## Crystals of three elements compared by longitudinal speed of sound, formation energy and Young's modulus

This entry covers 17 crystals of three elements. Their longitudinal speed of sound, formation energy and Young's modulus come from PBEsol calculations run in VASP. The mean atomic mass needs no calculation, since the formula alone fixes it.

```
crystal      structure  longitudinal speed of sound (km/s)  formation energy (eV/atom)  Young's modulus (GPa)  mean atomic mass (u)
Ag2HgI4          P-42m                               1.992                     -0.4199                  16.32                131.99
Ti2GeO6             C2                               3.010                     -2.5926                  25.73                 29.37
Hg2TeS           I-42d                               2.976                     -0.1467                  39.91                140.21
Cu4I3Cl          P-43m                               3.525                     -0.2984                  42.12                 83.79
Cd6TeS5           P31m                               3.946                     -0.5670                  44.99                 80.20
Mg3GaP           Pm-3m                               5.336                     -0.0153                  52.82                 34.72
SrIF          P6_3/mmc                               3.764                     -2.9135                  57.85                 77.84
SnPb3F8          Pm-3m                               3.861                     -2.3213                  64.21                 74.36
DyPtBi    half-Heusler                               3.325                     -0.9710                 100.61                188.85
Sc4Sb3As         Pm-3m                               4.845                     -1.0401                 102.41                 77.50
Al2NiCu            R3m                               5.938                     -0.1073                 142.37                 44.05
NbRhPb    half-Heusler                               4.580                     -0.1536                 148.68                134.34
Ti3Zn2W         P4/mmm                               5.172                     -0.1708                 159.20                 76.37
ZnGa2O4         spinel                               6.979                     -1.8879                 214.70                 38.40
Mg5Zn2O7          R-3m                               8.134                     -2.4135                 252.28                 26.02
YAlO3             Imma                               7.925                     -3.4479                 266.39                 32.78
ScZr3N4          Pm-3m                               8.481                     -2.0305                 411.22                 46.83
```

As a rule, the longitudinal speed of sound and the Young's modulus go up together here, though not in every case. Cd6TeS5 and DyPtBi go against this: Cd6TeS5 has a longitudinal speed of sound of 3.946 km/s and DyPtBi one of 3.325 km/s, but the Young's modulus is 44.99 GPa for Cd6TeS5 and 100.61 GPa for DyPtBi, so that of Cd6TeS5 is lower. Looking at the Young's modulus, Ag2HgI4 is at the low end of the table with 16.32 GPa and ScZr3N4 at the high end with 411.22 GPa. On average, the Young's modulus comes to 38.76 GPa for the 3 crystals that contain iodine and to 144.68 GPa for the remaining ones.